The table lists 9 crystals that contain calcium with their mean nearest-neighbour distance and effective electron mass. Every value comes from my PBE calculations in VASP 6.6.1.

| crystal | mean nearest-neighbour distance (Å) | electron mass (mₑ) |
|---|---|---|
| CaSc2Si2O8 (P-3c1) | 1.7478 | 0.6 |
| Ca2CrWO8 (I-4m2) | 1.8412 | 2.3 |
| CaAlF5 (C2/c) | 1.8755 | 0.6 |
| BaCaCu4O4 (I-4m2) | 1.9715 | 0.7 |
| CaHf2PbO6 (P4/mmm) | 2.2312 | 0.6 |
| CaZrO3 (cubic perovskite) | 2.2405 | 0.5 |
| CaMg2AsN (C2/m) | 2.2553 | 0.2 |
| Ca8ZnCdO10 (R-3m) | 2.3803 | 0.8 |
| BaCaNCl (R3m) | 2.6974 | 0.7 |

Effective electron mass and mean nearest-neighbour distance don't seem to be connected here in any obvious way. The mean nearest-neighbour distance ranges from 1.7478 Å for CaSc2Si2O8 up to 2.6974 Å for BaCaNCl.